### Outward shift of the neighbours, maximum shift of a host atom and gap between filled and empty levels of point defects in crystals that contain zirconium

Unnamed-code calculations at the r2SCAN level gave the outward shift of the neighbours, maximum shift of a host atom and gap between filled and empty levels of 9 point defects in crystals that contain zirconium shown in the table.

| crystal | crystal structure | defect | mean outward shift of neighbours (Å) | max. shift of a host atom (Å) | gap between filled and empty levels (eV) |
|---|---|---|---|---|---|
| ZrHf2N4 | Cmcm | N vacancy (next to 3 Hf and 2 Zr), cell of 41 atoms | 0.085 | 0.11 | 0.00 |
| Ba3ZrSn2O9 | P-3m1 | Ba vacancy (site 2 of 2), cell of 44 atoms | 0.103 | 0.12 | 0.00 |
| Zr2Sn2SeS7 | Cm | Sn-on-S antisite (site 2 of 5), cell of 24 atoms | 0.122 | 0.43 | 0.00 |
| BaZrS3 | Pnma | Ba vacancy, cell of 39 atoms | 0.056 | 0.11 | 0.00 |
| Zr3GeO8 | I-42m | Zr vacancy (8-fold site), cell of 47 atoms | 0.146 | 0.29 | 0.31 |
| ZrTi3O8 | P2 | O vacancy (site 1 of 4), cell of 23 atoms | 0.019 | 0.09 | 0.56 |
| ZrO2 | P4_2/nmc | O vacancy, cell of 47 atoms | -0.101 | 0.17 | 1.43 |
| ZrHfTiGeO8 | I-4 | Zr-on-Ge antisite, cell of 60 atoms | 0.200 | 0.20 | 3.67 |
| ZrHf2TiO8 | I-4 | Hf-on-Zr antisite, cell of 48 atoms | -0.011 | 0.01 | 3.89 |

There is a tendency for the maximum shift of a host atom to be larger in crystals whose outward shift of the neighbours is larger. This does not hold for the N vacancy in ZrHf2N4 and the O vacancy in ZrO2: the N vacancy in ZrHf2N4 has the larger outward shift of the neighbours of the two, 0.085 Å compared with -0.101 Å, while its maximum shift of a host atom of 0.11 Å is smaller than the 0.17 Å of the O vacancy in ZrO2. The Zr-on-Ge antisite in ZrHfTiGeO8 and the Sn-on-S antisite in Zr2Sn2SeS7 form another exception. Although the Zr-on-Ge antisite in ZrHfTiGeO8 has a larger outward shift of the neighbours than the Sn-on-S antisite in Zr2Sn2SeS7 (0.200 Å and 0.122 Å), the maximum shift of a host atom of the Zr-on-Ge antisite in ZrHfTiGeO8 (0.20 Å) is smaller than that of the Sn-on-S antisite in Zr2Sn2SeS7 (0.43 Å). The largest outward shift of the neighbours in the table is that of the Zr-on-Ge antisite in ZrHfTiGeO8, 0.200 Å, and the smallest is that of the O vacancy in ZrO2, -0.101 Å.